Density, mean nearest-neighbour distance and formation energy of crystals that contain zinc

Using AM05 in SIESTA, we computed the density, mean nearest-neighbour distance and formation energy of 8 crystals that contain zinc. The table summarizes what came out. Note for newcomers: the mean atomic mass column comes from the chemical formula, not from the calculations.

```
crystal,density (g/cm³),mean nearest-neighbour distance (Å),mean atomic mass (u),formation energy (eV/atom)
MgZn6CdO8 (Pm),5.466,1.9887,41,-1.51
Zn2HgO3 (Cm),7.766,2.0064,63,-1.00
Zn2SeS (Ima2),4.809,2.3524,60,-0.70
ZnPbTe2 (R-3m),7.744,2.9747,132,-0.22
MgZn2O3 (Cm),4.676,1.9790,34,-1.80
ZnCd3TeSe3 (Amm2),5.661,2.5633,96,-0.47
ZnCd3Se4 (Cmmm),6.921,2.6591,90,-0.44
Ca3ZnO4 (Pm-3m),4.050,2.3388,31,-2.61
```

The highest density in the table belongs to Zn2HgO3, and the lowest density belongs to Ca3ZnO4. In most rows, a higher density is paired with a higher mean atomic mass. Treat this as a tendency, not a rule. Zn2HgO3 and ZnCd3TeSe3 go against this tendency. The density of Zn2HgO3 (7.766 g/cm³) is higher than that of ZnCd3TeSe3 (5.661 g/cm³), yet its mean atomic mass (63 u) is lower than the mean atomic mass of ZnCd3TeSe3 (96 u). Why is ZnCd3TeSe3 less dense than Zn2HgO3 when its atoms are heavier? They are spread out more, at 28.13 Å³ per atom compared with 13.52 Å³, and with density being mean atomic mass over volume per atom, the volume difference wins. Zn2HgO3 and ZnPbTe2 are close in density, at 7.766 g/cm³ and 7.744 g/cm³, while their mean atomic mass differs noticeably: 63 u for Zn2HgO3, 132 u for ZnPbTe2.